Maximum shift of a host atom and outward shift of the neighbours in point defects in crystals that contain tungsten

For 16 point defects in crystals that contain tungsten I computed the maximum shift of a host atom and outward shift of the neighbours using MACE-MPA-0 as implemented in MACE. The values are collected below.

```
crystal,crystal structure,defect,max. shift of a host atom (Å),mean outward shift of neighbours (Å)
WMo,Imma,"W-on-Mo antisite, cell of 36 atoms",0.004,0.00
WSe2,–,"W-on-Se antisite, sheet, cell of 36 atoms",0.185,-0.06
ZrWN2,P-6,"Zr vacancy (6-fold site), cell of 35 atoms",0.350,-0.09
Ir3WO8,Cmmm,"O vacancy (site 3 of 3), cell of 23 atoms",0.130,-0.07
TaWC2,Pmm2,"C vacancy (next to 4 Ta and 2 W), cell of 31 atoms",0.031,0.01
ReW2O9,Cmmm,"O vacancy (site 4 of 4), cell of 23 atoms",0.190,0.03
WO2F2,–,"O vacancy, sheet, cell of 19 atoms",2.338,0.13
Ba2ZnWO6,Fm-3m,"Zn-on-Ba antisite, cell of 30 atoms",0.646,-0.01
TiW,CsCl type,"Ti-on-W antisite, cell of 32 atoms",0.043,0.04
ReWO6,Cmmm,"O vacancy (site 2 of 6), cell of 23 atoms",0.264,0.12
W4MoSi10,Immm,"Mo-on-W antisite (site 1 of 2), cell of 30 atoms",0.011,-0.01
WMoSi3Ge,P4mm,"Si-on-W antisite, cell of 24 atoms",0.051,0.03
CsNbWO6,Imma,"W vacancy, cell of 35 atoms",0.740,0.27
ZnWO4,P2/c,"W-on-Zn antisite, cell of 24 atoms",0.091,-0.02
WSi2,I4/mmm,"W vacancy, cell of 26 atoms",0.027,-0.01
TiAl6W,P4/mmm,"Ti-on-W antisite, cell of 32 atoms",0.027,0.01
```

In this set the outward shift of the neighbours is smallest for the Zr vacancy in ZrWN2 (-0.09 Å) and largest for the W vacancy in CsNbWO6 (0.27 Å). There is no clear tendency linking the outward shift of the neighbours to the maximum shift of a host atom among these crystals.